# Work function and mean nearest-neighbour distance of films with (10-11) faces

For 8 films with (10-11) faces, the work function and mean nearest-neighbour distance were calculated with r2SCAN in the unnamed plane-wave code, and the results are collected below.

```
crystal             crystal structure                     film  work function (eV)  mean nearest-neighbour distance (Å)
TiB2(10-11)                    P6/mmm                    8.1 Å               4.584                               1.9173
HfB2(10-11)                    P6/mmm                   10.6 Å               4.277                               2.0072
Ti8Ni2O5(10-11)                     –  11 Å, Ni at the surface               4.237                               2.0515
Hf5N4(10-11)                     R-3m                   11.0 Å               3.875                               2.1769
Ta18Al19Ge2(10-11)                  –  13 Å, Ge at the surface               3.913                               2.6311
Ti3Sn(10-11)                 P6_3/mmc                    3.4 Å               3.778                               2.6450
Ag3Au2(10-11)                    R-3m                    9.9 Å               4.540                               2.8309
GeSb2Te4(10-11)                  R-3m                   11.0 Å               4.914                               2.8545
```

In this table, the mean nearest-neighbour distance and the work function show no clear relation to each other. Of the crystals in the table, GeSb2Te4(10-11) has the largest mean nearest-neighbour distance, at 2.8545 Å, while TiB2(10-11) has the smallest, at 1.9173 Å.